Table: electron affinity, ionisation energy and minimum direct gap for films with (11-20) faces

The table below gives the electron affinity, ionisation energy and minimum direct gap of 14 films with (11-20) faces, all calculated with MS2 in VASP. The crystal structures had been relaxed with PBEsol before these calculations.

| crystal | crystal structure | film | electron affinity (eV) | ionisation energy (eV) | minimum direct gap (eV) |
|---|---|---|---|---|---|
| LaYO3(11-20) | P3m1 | 7.6 Å | 1.1 | 4.2 | 3.35 |
| AlBN2(11-20) | P3m1 | 5.7 Å | 2.6 | 5.1 | 2.53 |
| Pb5SeS4(11-20) | R-3m | 4.2 Å | 3.0 | 4.9 | 1.90 |
| MgAlGaO4(11-20) | R3m | 6.3 Å | 3.4 | 6.3 | 2.88 |
| BaTiSe3(11-20) | P3m1 | 6.8 Å | 3.6 | 5.1 | 1.49 |
| In3SbAsP(11-20) | P3m1 | 4.3 Å | 3.6 | 5.2 | 1.80 |
| Sn2SeS(11-20) | R-3m | 4.1 Å | 3.6 | 5.0 | 1.58 |
| AlSb(11-20) | wurtzite | 10.9 Å | 3.9 | 5.2 | 1.54 |
| MgGeN2(11-20) | P3m1 | 9.6 Å | 3.9 | 4.9 | 0.98 |
| GaInSb2(11-20) | R3m | 8.9 Å | 4.0 | 4.7 | 1.03 |
| AlIn2SbAs2(11-20) | P3m1 | 8.7 Å | 4.0 | 5.1 | 1.24 |
| Al2GaP2N(11-20) | P3m1 | 7.3 Å | 4.1 | 5.9 | 1.75 |
| AlGaInP3(11-20) | P3m1 | 7.9 Å | 4.1 | 5.7 | 1.79 |
| InAlSb2(11-20) | R3m | 11.2 Å | 4.2 | 4.9 | 0.97 |

On the whole, the electron affinity is smaller where the minimum direct gap is larger. An exception is Al2GaP2N(11-20): its minimum direct gap is larger than that of MgGeN2(11-20) (1.75 eV against 0.98 eV), yet its electron affinity is larger (4.1 eV against 3.9 eV). The same kind of exception occurs for AlGaInP3(11-20) and BaTiSe3(11-20). Although AlGaInP3(11-20) has the larger minimum direct gap of the two (1.79 eV against 1.49 eV), its electron affinity is larger: 4.1 eV against 3.6 eV. For the 5 crystals that contain antimony, the minimum direct gap averages 1.32 eV. The remaining crystals average 2.03 eV. The minimum direct gap is largest for LaYO3(11-20) (3.35 eV) and smallest for InAlSb2(11-20) (0.97 eV).